# Calculated Fermi velocity and density of states near the Fermi level of crystals of space group Amm2

Please find below the Fermi velocity and density of states near the Fermi level of 19 crystals of space group Amm2, which I calculated with PBE in FLEUR. All structures had first been relaxed with PBEsol, and the calculations were made on those. The mean atomic mass in the table is not a result of the calculations. It follows directly from the formula.

```
crystal	mean atomic mass (u)	mean Fermi velocity (×10⁵ m/s)	DOS within 0.2 eV of the Fermi level (states/eV per atom)
MnWSi2	74	2.59	0.7
FeNiB2	34	3.22	0.4
Ca2AlSb	57	3.25	0.7
ScNbSi2	49	3.26	0.7
Gd2SiGe	104	3.28	0.7
Ca2GaSb	68	3.46	0.6
Zr2NiPt	109	3.47	0.6
Ca2InSb	79	3.62	0.7
MnWC2	66	3.90	0.4
Ca2AgSn	77	4.30	0.5
Ca2SnSb	80	4.78	0.6
YCdSn2	110	5.10	0.6
TaNbB2	74	5.91	0.2
AlInAs2	73	6.38	0.5
SrCdSn2	109	7.03	0.4
CdSnSbCl	97	7.46	0.3
AuSbSeS	107	8.14	0.2
AlInBi2	140	9.66	0.4
Ga3Au	102	10.44	0.4
```

Of the crystals in the table, Ga3Au has the highest Fermi velocity, at 10.44 ×10⁵ m/s, and MnWSi2 has the lowest Fermi velocity, at 2.59 ×10⁵ m/s. Crystals with a higher density of states near the Fermi level tend, on the whole, to have a lower Fermi velocity.

This does not hold for Ca2SnSb and FeNiB2. The density of states near the Fermi level of Ca2SnSb is higher, at 0.6 states/eV per atom against 0.4 states/eV per atom, but its Fermi velocity is higher, at 4.78 ×10⁵ m/s against 3.22 ×10⁵ m/s. The Fermi velocity increases steadily down the group in the series Ca2AlSb 3.25 ×10⁵ m/s, Ca2GaSb 3.46 ×10⁵ m/s, Ca2InSb 3.62 ×10⁵ m/s.